Crystals that contain tungsten: density and formation energy

This page collects the calculated density and formation energy of 17 crystals that contain tungsten, obtained with SevenNet-l3i5+D3(BJ) in SevenNet. The mean atomic mass follows from the formula alone and was not calculated.

```
crystal	density (g/cm³)	formation energy (eV/atom)	mean atomic mass (u)
WTeSe (P-6m2)	9.8	-0.3173	130.14
W2TeSe2S (P3m1)	9.3	-0.5149	114.21
WSnS4 (P-6m2)	6.1	-0.5333	71.80
WMo3Te2Se4S2 (Pm)	7.5	-0.6087	92.24
W4Se7S (Cm)	9.4	-0.6263	110.02
WMoSe4 (Cc)	8.3	-0.6389	99.28
W2Se3S (P-3m1)	9.1	-0.6659	106.11
W2Se3S (P-6m2)	9.1	-0.6664	106.11
WSeS (Pm)	8.8	-0.7601	98.29
WMoSe2S2 (Cm)	7.5	-0.8074	83.64
WMo2Se2S4 (Cm)	6.8	-0.8799	73.55
W3MoSe2S6 (Cm)	7.8	-0.8831	83.15
WS2 (R3m)	7.9	-0.9691	82.65
WMoS4 (C2/m)	6.5	-0.9938	68.01
WMoS4 (Pmmn)	6.5	-0.9938	68.01
WMo3S8 (Pm)	5.8	-1.0054	60.68
Rb3W2Cl9 (P6_3/mmc)	4.2	-1.4526	67.37
```

The highest formation energy belongs to WTeSe at -0.3173 eV/atom, the lowest formation energy to Rb3W2Cl9 at -1.4526 eV/atom. On the whole, the formation energy is higher where the mean atomic mass is higher.

Not all crystals follow this. WSeS has a higher mean atomic mass than WSnS4 (98.29 u against 71.80 u) but a lower formation energy (-0.7601 eV/atom against -0.5333 eV/atom). Similar mean atomic mass does not mean similar formation energy: WMoS4 (C2/m) and Rb3W2Cl9 have 68.01 u and 67.37 u, but -0.9938 eV/atom and -1.4526 eV/atom. Calculations of this kind do not show whether all of these crystals can be made, and some exist only on paper.